Table of band gap and electron affinity for sheets that contain sulfur

For 7 sheets that contain sulfur, we calculated the band gap and electron affinity with PBE, using GPAW. The results are collected in the table. Note the two steps: the structures were relaxed with PBE+D3(BJ), and the properties were calculated afterwards with a different method.

```
crystal                    form  band gap (eV)  electron affinity (eV)
ZrS2      turned 180°, S over S          0.833                     5.5
SnS2     turned 180°, S over Sn          1.448                     5.3
ZrHf2S6                2 layers          1.072                     5.3
PtS2        parallel, S over Pt          1.160                     4.7
Sb2S3                  2 layers          1.005                     4.7
Cu2WS4                 2 layers          1.518                     4.2
GaS                    3 layers          1.854                     4.0
```

Crystals with a larger electron affinity tend to have a smaller band gap. One exception is SnS2, whose electron affinity of 5.3 eV is larger than the 4.7 eV of Sb2S3, whilst its band gap, 1.448 eV, is larger than 1.005 eV. Of all crystals in the table, ZrS2 has the largest electron affinity (5.5 eV), and GaS has the smallest electron affinity (4.0 eV).